**Calculated maximum atomic spin moments of crystals of three elements**

We calculated the maximum atomic spin moments of 10 crystals of three elements with PBE+U in GPAW, and the table summarizes the results. Before these calculations, each structure was relaxed with PBE. The mean atomic mass is not a calculated result. It follows directly from the formula.

| crystal | structure | mean atomic mass (u) | max. spin moment of an atom (μB) |
|---|---|---|---|
| MnZnCl4 | Cmmm | 43.7 | 4.5 |
| Mn3TeO6 | R-3 | 38.8 | 4.5 |
| MgMnS2 | Cm | 35.8 | 4.4 |
| Fe2CoO4 | spinel | 33.5 | 4.2 |
| TiFeO3 | R-3 | 30.3 | 3.6 |
| Li2MnF6 | P-31c | 20.3 | 3.0 |
| CrAl3O6 | R3 | 22.9 | 2.8 |
| NaCoF3 | Cmcm | 27.8 | 2.7 |
| TiCoO3 | R-3 | 31.0 | 2.6 |
| TiVO4 | Pmn2_1 | 27.1 | 1.0 |

Split the table in two. The 3 crystals that contain titanium have a mean maximum atomic spin moment of 2.4 μB. The others have a mean of 3.7 μB. A rough rule holds in this set. A larger maximum atomic spin moment tends to come with a higher mean atomic mass. Treat it as a tendency only. Here is a case that breaks the rule. Li2MnF6 has a maximum atomic spin moment of 3.0 μB, TiCoO3 one of 2.6 μB. So the maximum atomic spin moment is larger for Li2MnF6. Its mean atomic mass is 20.3 u, though, and that is lower than 31.0 u for TiCoO3.